The table that follows gathers 9 elemental crystals together with their density of states near the Fermi level, Drude plasma energy, product of resistivity and mean free path and Fermi velocity. The values are not measured but calculated, with PBE as implemented in FLEUR. I did not relax the structures with the method used for the properties but beforehand, with PBEsol.

| crystal | structure | DOS within 0.2 eV of the Fermi level (states/eV per atom) | Drude plasma energy (eV) | resistivity × mean free path (×10⁻¹⁶ Ω m²) | mean Fermi velocity (×10⁵ m/s) |
|---|---|---|---|---|---|
| Ti | bcc | 2.168 | 6.2 | 4.57 | 3.099 |
| Pt | fcc | 1.791 | 8.9 | 3.46 | 4.328 |
| Lu | hcp | 1.625 | 4.4 | 9.38 | 3.121 |
| Ni | fcc | 1.588 | 7.2 | 3.98 | 2.948 |
| Ta | bcc | 1.306 | 9.1 | 4.14 | 6.105 |
| Fe | hcp | 1.183 | 7.0 | 4.12 | 3.720 |
| Re | hcp | 0.782 | 7.7 | 5.83 | 5.160 |
| K | fcc | 0.763 | 4.2 | 21.83 | 8.047 |
| Pb | fcc | 0.497 | 9.4 | 8.04 | 14.132 |

On the whole, crystals with a higher Fermi velocity have a lower density of states near the Fermi level, although there are exceptions. Consider Pt and Ni. The Fermi velocity is 4.328 ×10⁵ m/s for Pt and 2.948 ×10⁵ m/s for Ni, so Pt has the higher Fermi velocity. Its density of states near the Fermi level, however, is higher: 1.791 states/eV per atom, as against 1.588 states/eV per atom. Of the crystals in the table, Pb has the highest Fermi velocity, 14.132 ×10⁵ m/s, and Ni the lowest, 2.948 ×10⁵ m/s.